**Crystals of space group Amm2, formation energies from calculation**

The formation energies of 16 crystals of space group Amm2 were calculated with rev-vdW-DF2 in VASP and are tabulated below. The mean atomic mass follows directly from the composition and is not a result of the calculations.

\begin{tabular}{lrr}
\hline
crystal & formation energy (eV/atom) & mean atomic mass (u) \\
\hline
Al2B4SbN5 & -0.4363 & 24.1 \\
SnPbAsF & -0.6749 & 105.0 \\
Cr2I3Cl3 & -0.9377 & 73.9 \\
PbSnS2 & -0.6102 & 97.5 \\
MoSiH4N2 & 0.0570 & 19.5 \\
NiCuO4 & -0.4576 & 31.0 \\
RbInH2O2 & -1.0693 & 39.1 \\
Ti4TeSe3C2 & -0.6458 & 58.0 \\
Al2B4PN5 & -0.6070 & 16.5 \\
WMoSe6 & 0.0003 & 94.2 \\
LiSi4Sn2 & 0.2163 & 51.0 \\
GeSiC2 & 0.5454 & 31.2 \\
InB7N8 & -0.8307 & 18.9 \\
Al2B4AsN5 & -0.4983 & 20.2 \\
GePbSeS & -0.3616 & 97.7 \\
ZnPbSeS & -0.3870 & 95.9 \\
\hline
\end{tabular}

Among these crystals the formation energy is highest for GeSiC2 (0.5454 eV/atom) and lowest for RbInH2O2 (-1.0693 eV/atom). The mean atomic mass of these crystals shows no clear dependence on their formation energy.